**Table of calculated work function and surface energy: films that contain platinum**

For 11 films that contain platinum, the work function and surface energy were calculated with PBE using VASP 6.6.1, and the results are given in the table.

```json
[
  {"crystal": "PtF4(110)", "crystal structure": "Fdd2", "film": "13.5 Å", "work function (eV)": 8.32, "surface energy (J/m²)": 0.61},
  {"crystal": "PtRh(101)", "crystal structure": "P4/mmm", "film": "11.3 Å", "work function (eV)": 5.39, "surface energy (J/m²)": 1.72},
  {"crystal": "CoPt(110)", "crystal structure": "P4/mmm", "film": "3.8 Å", "work function (eV)": 5.13, "surface energy (J/m²)": 2.09},
  {"crystal": "PtTeSe(11-20)", "crystal structure": "P3m1", "film": "9.8 Å", "work function (eV)": 4.96, "surface energy (J/m²)": 0.74},
  {"crystal": "Pt3Te4(10-11)", "crystal structure": "R-3m", "film": "10.3 Å", "work function (eV)": 4.83, "surface energy (J/m²)": 0.69},
  {"crystal": "NiPtRu2(010)", "crystal structure": "C2/m", "film": "8.1 Å", "work function (eV)": 4.76, "surface energy (J/m²)": 2.38},
  {"crystal": "Cu6Pt(100)", "crystal structure": "C2/m", "film": "12.9 Å", "work function (eV)": 4.60, "surface energy (J/m²)": 1.37},
  {"crystal": "MgPtSb(110)", "crystal structure": "half-Heusler", "film": "9.0 Å", "work function (eV)": 4.31, "surface energy (J/m²)": 0.86},
  {"crystal": "Al6CuPt2(10-10)", "crystal structure": "P-3m1", "film": "3.6 Å", "work function (eV)": 4.21, "surface energy (J/m²)": 1.48},
  {"crystal": "ZnPtSn2(10-10)", "crystal structure": "P-3m1", "film": "7.6 Å", "work function (eV)": 4.20, "surface energy (J/m²)": 0.66},
  {"crystal": "SrIn2Pt(001)", "crystal structure": "Cmcm", "film": "12.0 Å", "work function (eV)": 3.84, "surface energy (J/m²)": 0.79}
]
```

The highest surface energy in the table is found for NiPtRu2(010) (2.38 J/m²), and the lowest surface energy for PtF4(110) (0.61 J/m²). No clear relation between surface energy and work function is apparent in this table.